### Calculated minimum direct gap, ionisation energy and electron affinity of films that contain potassium

The following table brings together 16 films that contain potassium, with minimum direct gap, ionisation energy and electron affinity for each, as calculated with HSE06@PBE in the program GPAW 26.7.0. The crystal structures used here had previously been brought to equilibrium with PBEsol.

```
crystal        crystal structure                   film  minimum direct gap (eV)  ionisation energy (eV)  electron affinity (eV)
K2MgH2F2(001)             I4/mmm                  6.6 Å                     4.76                   5.080                     0.7
KClO3(010)                     –  8 Å, O at the surface                     6.82                   7.748                     1.0
K4NaCl5(010)                Immm                  6.2 Å                     6.13                   7.229                     1.1
CsKBr2(11-20)              P-3m1                  7.1 Å                     4.96                   6.283                     1.3
K2BrCl(11-20)               R-3m                  9.0 Å                     5.22                   6.583                     1.4
K2MgCl4(100)              I4/mmm                  9.8 Å                     6.25                   7.299                     1.4
KI(001)                rock salt                 14.0 Å                     4.94                   6.382                     1.4
KLaHf2O6(100)              I-42m                 11.4 Å                     5.54                   7.090                     1.6
K2HgO2(110)               I4/mmm                  8.3 Å                     3.80                   5.456                     1.7
K4HgP2(11-20)               R-3m                 11.2 Å                     1.23                   3.067                     1.8
K4ZnP2(11-20)               R-3m                 13.9 Å                     1.13                   3.235                     2.1
KTlCl2(10-10)              P-3m1                  7.5 Å                     4.68                   6.793                     2.1
KAgO2(010)                P2_1/c                  3.7 Å                     3.31                   5.266                     2.3
KNa2SbS4(001)              I-42m                  3.9 Å                     3.62                   7.000                     3.5
KBrO4(001)                I4_1/a                 13.0 Å                     5.20                   8.995                     3.8
KBrF6(11-20)                 R-3                 11.3 Å                     5.07                   9.397                     4.4
```

- As a rule, crystals with a higher ionisation energy here also have a larger minimum direct gap, though the pattern is not without exceptions.
- The trend does not always hold. KNa2SbS4(001) has a higher ionisation energy than CsKBr2(11-20) (7.000 eV against 6.283 eV), yet its minimum direct gap is smaller: 3.62 eV compared with 4.96 eV.
- A mean minimum direct gap of 5.82 eV for the 5 crystals that contain chlorine stands against 3.96 eV for all the others.
- K4ZnP2(11-20) has the smallest minimum direct gap in the table (1.13 eV), and KClO3(010) the largest (6.82 eV).